The table lists the maximum shift of a host atom and defect formation energy of 6 fluorine interstitials in crystals that contain sulfur, calculated with PBE+D3(BJ) in GPAW.

| crystal | crystal structure | defect | max. shift of a host atom (Å) | defect formation energy (eV) |
|---|---|---|---|---|
| SnSeS | P3m1 | F interstitial, cell of 25 atoms | 0.70 | -1.42 |
| W2Se3S | P-6m2 | F interstitial, cell of 37 atoms | 0.18 | 1.26 |
| TaWS4 | P-6m2 | F interstitial, cell of 25 atoms | 0.65 | -0.27 |
| ZrSeS | P3m1 | F interstitial, cell of 28 atoms | 0.83 | -1.74 |
| WMoS4 | P-6m2 | F interstitial, cell of 25 atoms | 0.16 | -0.08 |
| Mo2TeSe2S | P3m1 | F interstitial, cell of 25 atoms | 0.41 | 0.07 |

A larger maximum shift of a host atom is, for the most part, accompanied by a lower defect formation energy. The F interstitial in W2Se3S and the F interstitial in WMoS4 depart from this pattern. The maximum shift of a host atom is larger for the F interstitial in W2Se3S (0.18 Å) than for the F interstitial in WMoS4 (0.16 Å), yet the defect formation energy of the F interstitial in W2Se3S, at 1.26 eV, is higher than the -0.08 eV found for the F interstitial in WMoS4. The 3 crystals that contain tungsten have a mean defect formation energy of 0.30 eV, the others one of -1.03 eV. The defects are neutral, and their energies refer to atoms exchanged with the pure elements.